Below are maximum shift of a host atom, maximum gap near the Fermi level and defect formation energy for 7 point defects in crystals that contain silicon. The values were computed with PBEsol, using the unnamed code.

\begin{tabular}{lrrrrr}
\hline
crystal & crystal structure & defect & max. shift of a host atom (Å) & max. gap near the Fermi level (eV) & defect formation energy (eV) \\
\hline
ThSiO4 & I4\_1/amd & O vacancy, cell of 35 atoms & 0.2 & 2.9 & 5.950 \\
Si3Ge3N8 & C2 & Ge vacancy (site 1 of 2), cell of 27 atoms & 0.1 & 2.3 & 8.651 \\
HfSi4C5 & I-4 & Si-on-C antisite (next to 1 Hf and 3 Si), cell of 40 atoms & 0.7 & 0.9 & 2.872 \\
HfSiC2 & Cm & Hf-on-Si antisite (site 3 of 4), cell of 32 atoms & 0.3 & 0.6 & -0.515 \\
Zn4SiSnO8 & I-4 & Cu interstitial, cell of 29 atoms & 1.4 & 0.6 & 2.491 \\
Ag2HgSiTe2Se2 & C2 & Se-on-Si antisite, cell of 32 atoms & 0.5 & 0.3 & 1.809 \\
SiGe & Cm & H interstitial, cell of 33 atoms & 0.5 & 0.2 & 1.435 \\
\hline
\end{tabular}

As a tendency, maximum gap near the Fermi level is larger in crystals whose defect formation energy is higher. One exception: the Se-on-Si antisite in Ag2HgSiTe2Se2, with defect formation energy 1.809 eV, has a maximum gap near the Fermi level of 0.3 eV, while the Hf-on-Si antisite in HfSiC2, with defect formation energy -0.515 eV, has 0.6 eV. So the Se-on-Si antisite in Ag2HgSiTe2Se2 has the higher defect formation energy but its maximum gap near the Fermi level is smaller. The O vacancy in ThSiO4 has the largest maximum gap near the Fermi level in the table (2.9 eV), the H interstitial in SiGe the smallest (0.2 eV).

The defects are neutral. Energies refer to atoms exchanged with the pure elements.